## Calculated density of states near the Fermi level, degree of spin polarisation near the Fermi level and volume per atom for crystals of space group P-6m2

The following data cover 7 crystals of space group P-6m2. For each, the table gives the density of states near the Fermi level, degree of spin polarisation near the Fermi level and volume per atom, calculated with PBE in the unnamed code.

```
crystal,DOS within 0.2 eV of the Fermi level (states/eV per atom),degree of spin polarisation (%),volume per atom (Å³)
Eu3BiP,1.22,98,39.6
Sc2Ni2Br3N3,0.35,14,16.9
Fe3Mo3Sn2,0.52,11,16.0
TiPbN2,0.73,47,15.5
V3Fe3Sn2,0.82,13,14.7
CoPdRu2Si2,1.05,10,13.0
Cr3Fe3Ge2,0.85,5,12.1
```

The highest density of states near the Fermi level in the table belongs to Eu3BiP (1.22 states/eV per atom). The lowest density of states near the Fermi level belongs to Sc2Ni2Br3N3 (0.35 states/eV per atom). No clear connection between the density of states near the Fermi level and the volume per atom can be seen in these data.